This table gives the band gaps of 12 crystals of space group R3c as calculated with HSE06@PBE in GPAW 26.7.0. Before these calculations, the crystal structures had been relaxed with PBEsol. The mean atomic mass is given for reference and is obtained from the formula alone.

| crystal | band gap (eV) | mean atomic mass (u) |
|---|---|---|
| Ag3SbS3 | 1.227 | 77 |
| Au3SbS3 | 1.419 | 116 |
| TaAgS3 | 1.534 | 77 |
| Ag3AsS3 | 1.670 | 71 |
| Ag3PS3 | 1.869 | 64 |
| AlInS3 | 2.638 | 48 |
| Na3SbS3 | 3.275 | 41 |
| InBiC3N6 | 3.595 | 40 |
| LuGaO3 | 5.355 | 59 |
| LiNbO3 | 5.463 | 30 |
| ZrZnO3 | 5.593 | 41 |
| LuYO3 | 6.385 | 62 |

As a rule, where the band gap is larger, the mean atomic mass is lower. The tendency does not hold for LuYO3 compared with InBiC3N6. With 6.385 eV its band gap is larger than the 3.595 eV of InBiC3N6, while its mean atomic mass of 62 u is higher than 40 u. The series Ag3PS3 1.869 eV, Ag3AsS3 1.670 eV, Ag3SbS3 1.227 eV replaces one element by the next one down its group at each step, and the band gap decreases every time.